**Mean nearest-neighbour distance and shear modulus of crystals of space group P4/mmm that contain iodine**

The following table gives calculated mean nearest-neighbour distance and shear modulus for 12 crystals of space group P4/mmm that contain iodine. The calculations used PBEsol and were carried out with VASP.

| crystal | mean nearest-neighbour distance (Å) | shear modulus (GPa) |
|---|---|---|
| Na4SrSe2I2 | 2.9191 | 5.3 |
| Cs3RbIBrCl2 | 3.5297 | 5.9 |
| K4HI3 | 3.2245 | 6.4 |
| K2IBr | 3.4060 | 6.9 |
| K2ICl | 3.3522 | 7.3 |
| BaLi4Se2I2 | 2.7295 | 9.6 |
| Tl3I2Br | 3.4998 | 10.0 |
| SrLi4Se2I2 | 2.6794 | 10.7 |
| CaLi4Se2I2 | 2.6371 | 11.3 |
| LaSc2S4I | 2.5840 | 14.2 |
| SrCaPI | 3.0589 | 23.6 |
| YTi2S4I | 2.4457 | 30.8 |

Of the crystals listed, YTi2S4I has the highest shear modulus (30.8 GPa) and Na4SrSe2I2 the lowest (5.3 GPa). A larger mean nearest-neighbour distance goes, for most of the crystals, with a lower shear modulus. Tl3I2Br and Na4SrSe2I2 run against the tendency: with a mean nearest-neighbour distance of 3.4998 Å against 2.9191 Å, Tl3I2Br has the larger mean nearest-neighbour distance, whereas its shear modulus, 10.0 GPa against 5.3 GPa, is higher.